The table lists the band gap, work function and mean nearest-neighbour distance of 8 films that contain indium. All values come from calculations with PBE in the unnamed code.

| crystal | crystal structure | film | band gap (eV) | work function (eV) | mean nearest-neighbour distance (Å) |
|---|---|---|---|---|---|
| MgIn3(100) | I4/mmm | 6.9 Å | 0.0 | 3.975 | 3.235 |
| Sc4V3In2N9(10-10) | – | 8 Å, In at the surface | 0.0 | 4.692 | 2.040 |
| Mn3Ga2InNi6(10-10) | P-3m1 | 3.6 Å | 0.0 | 4.143 | 2.387 |
| La3In(111) | Cu3Au type | 5.9 Å | 0.0 | 3.082 | 3.346 |
| ScNbInC(10-10) | P6_3mc | 14.1 Å | 0.0 | 3.353 | 2.399 |
| In2SbP(11-20) | R-3m | 8.0 Å | 0.0 | 4.129 | 2.760 |
| In2CN(11-20) | R-3m | 8.4 Å | 0.0 | 4.490 | 2.303 |
| In2Ag(101) | I4/mcm | 4.4 Å | 0.0 | 4.020 | 2.911 |

The work function and the mean nearest-neighbour distance mostly run in opposite directions: a larger work function usually comes with a smaller mean nearest-neighbour distance. One exception involves In2Ag(101) and ScNbInC(10-10). The work function of In2Ag(101) (4.020 eV) exceeds that of ScNbInC(10-10) (3.353 eV), while its mean nearest-neighbour distance (2.911 Å) is larger than that of ScNbInC(10-10) (2.399 Å). The table places La3In(111) at the top in mean nearest-neighbour distance with 3.346 Å and Sc4V3In2N9(10-10) at the bottom with 2.040 Å.